# Calculated minimum direct gap, minimum optical phonon frequency and density of crystals that contain tantalum

For 7 crystals that contain tantalum, the minimum direct gap, minimum optical phonon frequency and density were calculated with r2SCAN. The program used was the unnamed code. The table below shows the results.

```
crystal             minimum direct gap (eV)  min. optical phonon at Γ (cm⁻¹)  density (g/cm³)
Cs2TaNbO6 (P4/mmm)                     1.71                           −377.4             7.57
Ta2O5 (I4/mmm)                         2.15                           −186.1             5.58
Rb2TaNbO6 (P4/mmm)                     2.30                           −256.6             6.83
K2TaNbO6 (P4/mmm)                      2.40                           −189.1             5.84
Li2TaNbO6 (P4/mmm)                     2.54                           −238.1             5.24
KTaO3 (Cmmm)                           3.33                             41.0             6.66
Li3TaO4 (Pmn2_1)                       6.25                             92.1             4.94
```

The table shows a tendency for the minimum direct gap to increase with the minimum optical phonon frequency. Some crystals do not fit this tendency. Ta2O5 and Li2TaNbO6 do not follow this tendency. Ta2O5 has the higher minimum optical phonon frequency (−186.1 cm⁻¹ against −238.1 cm⁻¹), but its minimum direct gap is smaller (2.15 eV against 2.54 eV).

In the table of phonon frequencies, a negative value stands for an imaginary frequency. An imaginary frequency means that the structure is not stable in this form. Whether each of these crystals can be made is not something this kind of calculation can tell. Some of them exist only on paper.